Crystals of three elements: static permittivity and mean nearest-neighbour distance

The table lists the static permittivity and mean nearest-neighbour distance of 8 crystals of three elements, calculated with PBE in the unnamed plane-wave code.

```
crystal  structure  static relative permittivity  mean nearest-neighbour distance (Å)
LiBiS2        R-3m                           182                               2.7692
LuClO       P4/nmm                            27                               2.4670
Ag2BrCl     P4/mmm                            20                               2.8520
Na3SbS4      I-43m                            18                               2.5948
Al2BN3          Cm                            15                               1.7149
MgIn2S4     spinel                            13                               2.5365
Li8SO3       Pm-3m                            11                               2.1127
BaBrF       P4/nmm                            10                               2.9408
```

LiBiS2 has the highest static permittivity, at 182. BaBrF has the lowest, at 10. Knowing the mean nearest-neighbour distance of a crystal in this table says little about its static permittivity.